For 10 zinc-doped crystals, the maximum gap near the Fermi level and maximum atomic spin moment are given in the following table. The values were obtained from calculations with r2SCAN in the unnamed code. The structures were not relaxed in these calculations. They had already been relaxed with PBE.

| crystal | crystal structure | defect | max. gap near the Fermi level (eV) | max. spin moment of an atom (μB) |
|---|---|---|---|---|
| NbFeO4 | I-4m2 | Zn-doped, cell of 48 atoms | 0.93 | 3.844 |
| NaMnO2 | P2/c | Zn-doped, cell of 32 atoms | 0.49 | 3.226 |
| ScAlInN3 | Cc | Zn-doped, cell of 36 atoms | 2.21 | 0.316 |
| YAlGaN3 | Cm | Zn-doped, cell of 36 atoms | 2.63 | 0.269 |
| ScAlMgO4 | R3m | Zn-doped, cell of 28 atoms | 4.37 | 0.235 |
| GaInO3 | C2/m | Zn-doped, cell of 30 atoms | 1.81 | 0.225 |
| In2O3 | Pbca | Zn-doped, cell of 40 atoms | 1.14 | 0.183 |
| Mg3BN3 | P6_3/mmc | Zn-doped, cell of 56 atoms | 1.83 | 0.121 |
| Al3GaO6 | Cm | Zn-doped, cell of 40 atoms | 4.38 | 0.113 |
| AlGaCu2O4 | P-3m1 | Zn-doped, cell of 32 atoms | 0.91 | 0.097 |

For Zn-doped Al3GaO6, the maximum gap near the Fermi level is largest in the table, at 4.38 eV. For Zn-doped NaMnO2, it is smallest, at 0.49 eV. A clear link between maximum gap near the Fermi level and maximum atomic spin moment is not apparent in this set of crystals. When the mean maximum gap near the Fermi level is taken separately, 2.90 eV is obtained for the 5 crystals that contain aluminium and 1.24 eV for the others.